The table lists the Debye temperature, longitudinal speed of sound and Poisson's ratio of 17 crystals that contain aluminium, calculated with PBEsol in the unnamed code.

| crystal | structure | elastic Debye temperature (K) | longitudinal speed of sound (km/s) | Poisson's ratio |
|---|---|---|---|---|
| TiAlCuW | F-43m | 295.5 | 4.88 | 0.38 |
| Zn2AlAgS3O | Cm | 317.7 | 5.16 | 0.35 |
| Al2CuPSe2 | I-4m2 | 345.4 | 5.50 | 0.31 |
| TaAlCoIr | P4mm | 401.2 | 5.31 | 0.29 |
| TiAl2Ag | I-4m2 | 414.1 | 5.83 | 0.30 |
| LiAlSi | P4/nmm | 431.9 | 6.22 | 0.29 |
| Al3AuRu2 | P4/mmm | 444.2 | 5.82 | 0.28 |
| Al2AsP | R-3m | 455.7 | 6.47 | 0.29 |
| Al3NiCuRu | Amm2 | 460.2 | 6.14 | 0.31 |
| AlGaPN | P3m1 | 489.4 | 6.84 | 0.30 |
| V2AlC | R-3m | 568.7 | 7.47 | 0.31 |
| Lu2AlGaB8 | Amm2 | 637.7 | 6.84 | 0.21 |
| AlGa2N3 | Cmc2_1 | 684.1 | 8.08 | 0.26 |
| AlFeO3 | R32 | 742.6 | 8.59 | 0.29 |
| MgZrAl2O6 | P4/mmm | 799.9 | 8.95 | 0.26 |
| Ti3AlN4 | R-3m | 973.9 | 10.30 | 0.22 |
| Al4GaB7N12 | P3m1 | 1117.2 | 11.49 | 0.24 |

Al4GaB7N12 has the highest Debye temperature in the table, 1117.2 K, and TiAlCuW the lowest, 295.5 K. As a rule, the longitudinal speed of sound is higher for the crystals whose Debye temperature is higher. TaAlCoIr departs from the tendency relative to Al2CuPSe2: a higher Debye temperature (401.2 K against 345.4 K) with a lower longitudinal speed of sound (5.31 km/s against 5.50 km/s). The 4 crystals that contain nitrogen have a mean Debye temperature of 816.1 K. The others average 485.8 K. Some of these crystals exist only on paper, and calculations of this kind do not show which ones can be made.